Using the unnamed code with HSE06, the change in volume per atom, distance to the site's neighbours and substitution energy of 12 point defects in crystals that contain nitrogen were calculated, and they are listed in the following table.

```
crystal   crystal structure                      defect  change in volume (%)  mean distance to neighbours (Å)  substitution energy (eV)
In8As5N3              I-4m2  Ge-doped, cell of 32 atoms                 0.084                             2.62                     1.358
Hf3N4                 I-43d  La-doped, cell of 28 atoms                 4.168                             2.48                     4.125
MoN                  P6_3mc  La-doped, cell of 32 atoms                 4.711                             2.39                     2.497
Ba3ZnN2O             P4/mmm   P-doped, cell of 28 atoms                 4.290                             2.13                    -0.767
WN                  WC type  Cd-doped, cell of 36 atoms                 2.113                             2.33                     0.190
Zn2PN3               Cmc2_1  Sb-doped, cell of 36 atoms                 6.863                             2.31                     5.819
Ta3N5                  Cmcm  Ru-doped, cell of 48 atoms                -0.422                             2.05                     6.071
Ge3N4                P6_3/m  Cu-doped, cell of 42 atoms                 0.729                             1.89                     5.617
CuCSN                   R3m  Sb-doped, cell of 32 atoms                 3.260                             2.09                     2.146
CuPN2                 I-42d   F-doped, cell of 32 atoms                 3.261                             1.91                     0.380
Mg2InPN4             Pmn2_1  Hg-doped, cell of 64 atoms                 0.568                             2.32                     3.462
ScN               rock salt  Cd-doped, cell of 54 atoms                 0.635                             2.37                     7.228
```

Cd-doped ScN has the highest substitution energy in the table, 7.228 eV, and P-doped Ba3ZnN2O has the lowest, -0.767 eV. For these crystals, knowing the change in volume per atom says little about the substitution energy.

Only neutral defects are considered, and each energy assumes that atoms are exchanged with the pure elements.